### Calculated maximum atomic spin moment and gap between filled and empty levels of point defects in crystals that contain sulfur

Listed here are 17 point defects in crystals that contain sulfur with their maximum atomic spin moment and gap between filled and empty levels, all calculated at the mBJ level using VASP. All structures were relaxed with r2SCAN before these calculations.

| crystal | crystal structure | defect | max. spin moment of an atom (μB) | gap between filled and empty levels (eV) |
|---|---|---|---|---|
| Mg2Zn4Se3S3 | P3m1 | Ga-doped, cell of 36 atoms | 0.34 | 0.28 |
| BeS | zinc blende | 6.25% As | 0.31 | 0.00 |
| Li2GePbS4 | I-42m | Sb-doped, cell of 32 atoms | 0.15 | 0.37 |
| LiZnPS4 | I-4 | Sn-doped, cell of 35 atoms | 0.14 | 0.00 |
| Pb2SO5 | C2/m | 25% In | 0.58 | 2.53 |
| InAgS2 | I-42d | In-on-Ag antisite, cell of 32 atoms | 0.00 | 0.19 |
| AlPS4 | I-4 | Al-on-P antisite, cell of 30 atoms | 0.34 | 1.10 |
| PbSnS2 | Amm2 | S-on-Pb antisite, cell of 24 atoms | 0.78 | 0.40 |
| Be4Se3S | P-43m | Be vacancy, cell of 63 atoms | 0.36 | 0.08 |
| Mg2SeS | P-4m2 | P-doped, cell of 32 atoms | 0.36 | 0.00 |
| Hg3S2Cl2 | I2_13 | 25% Se | 0.53 | 0.00 |
| AlAgS2 | I-42d | Pb-doped, cell of 32 atoms | 0.16 | 0.41 |
| NaCrS2 | R-3m | Cr vacancy, cell of 27 atoms | 2.72 | 0.00 |
| Lu4S5O | C2 | 20% As | 0.37 | 1.12 |
| CdS | wurtzite | Au-doped, cell of 36 atoms | 0.32 | 0.36 |
| Sn2SeS3 | Imm2 | S vacancy (site 1 of 3), cell of 23 atoms | 0.00 | 0.19 |
| ZnS | wurtzite | P-doped, cell of 36 atoms | 0.28 | 0.00 |

We see no obvious link between gap between filled and empty levels and maximum atomic spin moment in this set.